Here are the maximum atomic spin moment, degree of spin polarisation near the Fermi level and volume per atom I calculated for 6 crystals of space group Pm-3m, using PBEsol as implemented in VASP. The column with the mean atomic mass needs no calculation, as it is fixed by the formula.

```json
[
  {"crystal": "TiFe3N", "max. spin moment of an atom (μB)": 0.5, "degree of spin polarisation (%)": 30.51, "volume per atom (Å³)": 10.154, "mean atomic mass (u)": 45.9},
  {"crystal": "Hf3CrN4", "max. spin moment of an atom (μB)": 2.8, "degree of spin polarisation (%)": 6.59, "volume per atom (Å³)": 10.871, "mean atomic mass (u)": 80.4},
  {"crystal": "Zr3CrN4", "max. spin moment of an atom (μB)": 2.9, "degree of spin polarisation (%)": 8.69, "volume per atom (Å³)": 11.270, "mean atomic mass (u)": 47.7},
  {"crystal": "Fe4P", "max. spin moment of an atom (μB)": 3.2, "degree of spin polarisation (%)": 56.75, "volume per atom (Å³)": 13.614, "mean atomic mass (u)": 50.9},
  {"crystal": "CeIr3B", "max. spin moment of an atom (μB)": 0.2, "degree of spin polarisation (%)": 38.55, "volume per atom (Å³)": 15.044, "mean atomic mass (u)": 145.5},
  {"crystal": "Er3AlN", "max. spin moment of an atom (μB)": 2.6, "degree of spin polarisation (%)": 86.40, "volume per atom (Å³)": 21.029, "mean atomic mass (u)": 108.6}
]
```

Er3AlN comes out with the largest volume per atom in the table (21.029 Å³), and TiFe3N with the smallest volume per atom (10.154 Å³). The mean atomic mass and the volume per atom broadly go together here, so that a higher mean atomic mass usually comes with a larger volume per atom. Not every pair fits, though. Hf3CrN4 has a mean atomic mass of 80.4 u and Zr3CrN4 one of 47.7 u, so Hf3CrN4 is the one with the higher mean atomic mass, and still its volume per atom of 10.871 Å³ is smaller than the 11.270 Å³ of Zr3CrN4.